# Data set of crystals of space group I4/mmm: density, minimum direct gap and mean nearest-neighbour distance

The table below gives density, minimum direct gap and mean nearest-neighbour distance for 18 crystals of space group I4/mmm, calculated with PBE using SIESTA 5.4.2. The mean atomic mass in the table is not a result of the calculations. It follows directly from the formula.

| crystal | density (g/cm³) | minimum direct gap (eV) | mean nearest-neighbour distance (Å) | mean atomic mass (u) |
|---|---|---|---|---|
| CaC2 | 2.2 | 2.324 | 1.7160 | 21 |
| Na3ScBr4F2 | 2.3 | 3.600 | 2.4336 | 47 |
| Na3ScI4F2 | 2.5 | 2.642 | 2.5722 | 66 |
| K3Cd2Cl7 | 2.7 | 2.734 | 2.7795 | 49 |
| CaSc2CO2 | 3.2 | 0.645 | 2.2393 | 29 |
| SrC2 | 3.2 | 2.454 | 1.7866 | 37 |
| Mg2SiO4 | 3.5 | 4.156 | 1.8326 | 20 |
| Ca2ZnN2 | 3.5 | 0.870 | 2.0796 | 35 |
| Cs3Rb2I3Br2 | 3.7 | 3.817 | 3.6107 | 111 |
| SrO2 | 4.5 | 3.021 | 1.8936 | 40 |
| Sr4Sb2O | 4.7 | 1.278 | 2.8689 | 87 |
| K2HgO2 | 4.8 | 1.984 | 2.2780 | 62 |
| BaO2 | 5.4 | 2.395 | 1.9200 | 56 |
| Sc2InN3 | 5.6 | 0.560 | 2.2346 | 41 |
| Li3TaO4 | 6.0 | 1.613 | 2.0189 | 33 |
| La2MgO4 | 6.3 | 2.666 | 2.1485 | 52 |
| Sr2HfO4 | 6.4 | 3.786 | 2.1774 | 60 |
| SnPb2O4 | 8.8 | 1.725 | 2.1952 | 85 |

As a rule, the mean nearest-neighbour distance is larger where the mean atomic mass is higher. This is a tendency, not a strict law. Compare BaO2 with CaSc2CO2. Although BaO2 has the higher mean atomic mass (56 u, against 29 u), its mean nearest-neighbour distance of 1.9200 Å is smaller than the 2.2393 Å of CaSc2CO2.

Likewise, the mean atomic mass of SnPb2O4 (85 u) is higher than the mean atomic mass of K3Cd2Cl7 (49 u), whereas the mean nearest-neighbour distance of SnPb2O4 (2.1952 Å) is smaller than that of K3Cd2Cl7 (2.7795 Å). The largest mean nearest-neighbour distance here is that of Cs3Rb2I3Br2, 3.6107 Å, and the smallest is that of CaC2, 1.7160 Å. With PBE, the calculated volumes are usually slightly larger than measured values, and the densities correspondingly slightly too low.